Here we list band gaps for 9 crystals that contain lead. The calculations used r2SCAN and were run in VASP. The structures used here come from an earlier relaxation with PBEsol. The column for mean atomic mass is taken from the formula. No calculation was needed for it.

| crystal | structure | mean atomic mass (u) | band gap (eV) |
|---|---|---|---|
| ZrTiPb2O6 | I4mm | 64.95 | 2.6 |
| Ti2SnPb3O9 | P4mm | 65.34 | 2.0 |
| HfTi2Pb3O9 | Cmmm | 69.32 | 2.5 |
| NbInPb2O6 | Amm2 | 71.81 | 3.4 |
| FeRu2Pb | Heusler | 116.30 | 0.0 |
| HgPbS2 | R-3m | 117.98 | 0.2 |
| ZnPbTeSe | R3m | 119.79 | 0.0 |
| Pb6TeS5 | P3m1 | 127.59 | 1.0 |
| Pb3SbP | Pmm2 | 154.87 | 0.0 |

In most cases, the band gap is smaller where the mean atomic mass is higher. This is a tendency, not a rule. The trend does not hold for Pb6TeS5 and FeRu2Pb. Mean atomic mass: 127.59 u for Pb6TeS5, 116.30 u for FeRu2Pb. Band gap: 1.0 eV for Pb6TeS5, 0.0 eV for FeRu2Pb. So Pb6TeS5 has the higher mean atomic mass, but its band gap is larger. For the 4 crystals that contain oxygen, the band gap averages 2.6 eV. For the remaining crystals it averages 0.2 eV.